Crystals that contain oxygen: effective hole mass, effective electron mass, density and formation energy

The calculations used LDA in CP2K 2026.2 and cover 14 crystals that contain oxygen. For each, the table gives the effective hole mass, effective electron mass, density and formation energy.

```
crystal            structure  hole mass (mₑ)  electron mass (mₑ)  density (g/cm³)  formation energy (eV/atom)
CdSn3O4                 C2/m             1.1                0.50             7.09                      -1.176
YInCO                 P6_3mc             0.5                0.29             6.42                      -1.252
GeSnO2                  P4mm             1.3                0.24             6.24                      -1.309
MgSn5O6                 P4mm             1.3                0.35             5.86                      -1.528
MgSnO2                    Cm             0.8                0.41             4.40                      -1.938
Ga2O3                   R-3c             1.3                0.23             6.50                      -2.130
VGaSi2O8               I-4m2             1.7                2.00             4.60                      -2.512
LaAl2BiO6           P4_2/mcm             1.2                0.42             7.85                      -2.964
ScTiInSiO7                P1             1.6                0.89             4.31                      -3.053
Mg2TiSiO6                 R3             1.7                2.04             3.93                      -3.103
TiSiO4                  Cmmm             1.8                0.81             4.36                      -3.172
LaYV2O8                  I-4             2.0                1.82             5.24                      -3.293
YAlO3       cubic perovskite             0.7                0.42             5.68                      -3.608
Y2ScAlO6                 R-3             1.0                0.85             5.29                      -3.775
```

A higher density generally goes with a smaller effective electron mass, although not in every case. CdSn3O4 and MgSn5O6 run against this tendency. CdSn3O4 has the higher density of the two (7.09 g/cm³ against 5.86 g/cm³), yet its effective electron mass is larger (0.50 mₑ against 0.35 mₑ).